The following table reports calculated density of states near the Fermi level and formation energy for 7 crystals of space group P4/mmm, obtained with PBE in VASP 6.6.1. Unlike the other columns, the mean atomic mass does not result from the calculations and is obtained from the formula alone.

| crystal | DOS within 0.2 eV of the Fermi level (states/eV per atom) | formation energy (eV/atom) | mean atomic mass (u) |
|---|---|---|---|
| Co2NiRu3 | 1.546 | 0.3033 | 80.0 |
| Na4Cd2CS2 | 0.401 | −0.0683 | 43.7 |
| SrFeSe2N | 0.819 | −0.4718 | 63.1 |
| Zn2PdPt | 0.321 | −0.5314 | 108.1 |
| Cs2TlAuI6 | 0.344 | −0.8747 | 142.9 |
| LiZr2GaO6 | 0.599 | −2.1482 | 35.5 |
| Ba2ZrTaO6 | 0.200 | −3.0698 | 64.3 |

In general, the density of states near the Fermi level increases with the formation energy, so that a higher formation energy mostly goes along with a higher density of states near the Fermi level. Comparing Zn2PdPt and LiZr2GaO6 shows a deviation from this behaviour, since Zn2PdPt combines a higher formation energy (−0.5314 eV/atom against −2.1482 eV/atom) with a density of states near the Fermi level that is lower (0.321 states/eV per atom against 0.599 states/eV per atom). With a formation energy of 0.3033 eV/atom, Co2NiRu3 stands at the upper end of the range, while Ba2ZrTaO6, at −3.0698 eV/atom, marks the lower end.

The calculations leave open whether all of the crystals considered can be made, as some of them exist only on paper.